### Crystals of space group R-3: calculated band gaps

The following values of band gaps for 8 crystals of space group R-3 are calculated, not measured. The calculations used WC as implemented in FLEUR MaX-R8.1. The crystal structures were relaxed beforehand with r2SCAN. The mean atomic mass is not a calculated result but follows directly from the formula.

| crystal | mean atomic mass (u) | band gap (eV) |
|---|---|---|
| C | 12.0 | 3.47 |
| LiSbO3 | 35.3 | 3.11 |
| LiBiO3 | 52.8 | 1.32 |
| CdSnO3 | 55.8 | 1.11 |
| HfZnO3 | 58.4 | 3.85 |
| CdPbO3 | 73.5 | 0.00 |
| PdPt3Se8 | 110.3 | 0.00 |
| PdPt3Te8 | 142.7 | 0.00 |

The band gap and the mean atomic mass tend to move in opposite directions across the table. HfZnO3 does not follow this pattern: its mean atomic mass is higher than that of LiSbO3 (58.4 u against 35.3 u), yet its band gap is larger (3.85 eV against 3.11 eV).